Calculations with PET-MAD-S 1.6+D3(BJ) in UPET 0.3.1 supplied the energy above the bulk and mean nearest-neighbour distance for the 11 sheets that contain tin listed here.

```
crystal	form	energy above the bulk (J/m²)	mean nearest-neighbour distance (Å)
SnF4	3 layers	0.51	1.95
SnPbO2	4 layers	0.41	2.25
W2SnSe2S4	single layer	0.40	2.46
Nb2Sn3S10	single layer	0.35	2.48
ZrSnS4	3 layers	0.34	2.57
GeSnSe3S	single layer	0.33	2.54
Ge2SnSe3S3	single layer	0.33	2.50
HfSnS4	single layer	0.31	2.56
HfSnSe4	single layer	0.31	2.69
Sn3Se2S4	single layer	0.29	2.59
Mg2SnBr6	2 layers	0.18	2.71
```

- Crystals with a higher energy above the bulk tend, on the whole, to have a smaller mean nearest-neighbour distance.
- One departure from the rule concerns ZrSnS4 and GeSnSe3S. Although ZrSnS4 has the higher energy above the bulk (0.34 J/m², compared with 0.33 J/m²), its mean nearest-neighbour distance of 2.57 Å is larger than the 2.54 Å of GeSnSe3S.
- Among these crystals, SnF4 has the highest energy above the bulk, at 0.51 J/m², and Mg2SnBr6 the lowest, at 0.18 J/m².